# Crystals that contain silver: density of states near the Fermi level, degree of spin polarisation near the Fermi level and mean nearest-neighbour distance

The table lists the density of states near the Fermi level, degree of spin polarisation near the Fermi level and mean nearest-neighbour distance of 18 crystals that contain silver. We calculate all values with LDA in VASP.

\begin{tabular}{lrrr}
\hline
crystal & DOS within 0.2 eV of the Fermi level (states/eV per atom) & degree of spin polarisation (\%) & mean nearest-neighbour distance (Å) \\
\hline
TmAgGe (P-62m) & 3.93 & 88.8 & 2.75 \\
CoAg (WC type) & 1.34 & 76.3 & 2.64 \\
Co5AgSn2 (Pm) & 1.30 & 55.4 & 2.51 \\
CoAg (NiAs type) & 1.28 & 75.5 & 2.64 \\
AlCo2Ag (P4/mmm) & 1.16 & 70.5 & 2.56 \\
Fe3Ag (Cu3Au type) & 1.15 & 2.2 & 2.57 \\
CoCuAg (I4mm) & 1.09 & 72.3 & 2.49 \\
CoCuAgIr (P3m1) & 1.04 & 13.2 & 2.57 \\
CoAg2Sn (Heusler) & 1.03 & 57.4 & 2.73 \\
Co3Ag3Sn2 (R3m) & 0.93 & 49.0 & 2.53 \\
MnAg (CsCl type) & 0.91 & 60.3 & 2.69 \\
MnCoAgSn (F-43m) & 0.81 & 29.7 & 2.66 \\
TaCoAgRu (Pmmm) & 0.76 & 49.3 & 2.62 \\
GaFeAg2Te4 (I-4) & 0.71 & 13.8 & 2.55 \\
MnAlAgPt (F-43m) & 0.50 & 29.9 & 2.65 \\
MnAgPtPb (F-43m) & 0.42 & 17.8 & 2.81 \\
MnAgPtGe (F-43m) & 0.39 & 5.3 & 2.68 \\
MnAgPtSn (F-43m) & 0.36 & 1.7 & 2.76 \\
\hline
\end{tabular}

At 88.8 %, the degree of spin polarisation near the Fermi level of TmAgGe is the highest degree of spin polarisation near the Fermi level in the table. The lowest degree of spin polarisation near the Fermi level belongs to MnAgPtSn, with 1.7 %. Most crystals follow one pattern here: the higher the degree of spin polarisation near the Fermi level, the higher the density of states near the Fermi level. The trend breaks for TaCoAgRu and Fe3Ag. Although the degree of spin polarisation near the Fermi level of TaCoAgRu is higher (49.3 %, compared with 2.2 % for Fe3Ag), the density of states near the Fermi level of TaCoAgRu is lower (0.76 states/eV per atom, compared with 1.15 states/eV per atom). The same happens with CoCuAg and Co5AgSn2. CoCuAg has the higher degree of spin polarisation near the Fermi level, at 72.3 % compared with 55.4 % for Co5AgSn2, but its density of states near the Fermi level is lower, at 1.09 states/eV per atom against 1.30 states/eV per atom. For the degree of spin polarisation near the Fermi level, we find a mean of 13.7 % among the 4 crystals that contain platinum and a mean of 51.0 % among the others.